For 8 silicon-doped crystals that contain antimony we collect here the distance to the site's neighbours and change in volume per atom, obtained from calculations with PBE in VASP.

| crystal | crystal structure | defect | mean distance to neighbours (Å) | change in volume (%) |
|---|---|---|---|---|
| AlGaBiSb | R3m | Si-doped, cell of 28 atoms | 2.47 | -2.70 |
| In4SbAs2P | R3m | Si-doped, cell of 32 atoms | 2.60 | -1.91 |
| Al2In3Sb4As | Cm | Si-doped, cell of 30 atoms | 2.61 | -1.08 |
| Y2Pt2BiSb | R3m | Si-doped, cell of 24 atoms | 2.74 | -1.08 |
| Al4B4Sb5As3 | P3m1 | Si-doped, cell of 48 atoms | 2.20 | -0.69 |
| Al3Ga3SbAs5 | P3m1 | Si-doped, cell of 36 atoms | 2.43 | -0.53 |
| GaIn5SbP5 | P3m1 | Si-doped, cell of 48 atoms | 2.39 | -0.08 |
| K2Pb2SbP | P3m1 | Si-doped, cell of 24 atoms | 2.83 | 0.57 |

Knowing the distance to the site's neighbours of a crystal here tells us little about its change in volume per atom, since the two do not appear to be related in any clear way. A useful split is between the 4 crystals that contain aluminium and the others. The mean distance to the site's neighbours is 2.43 Å for the former and 2.64 Å for the latter.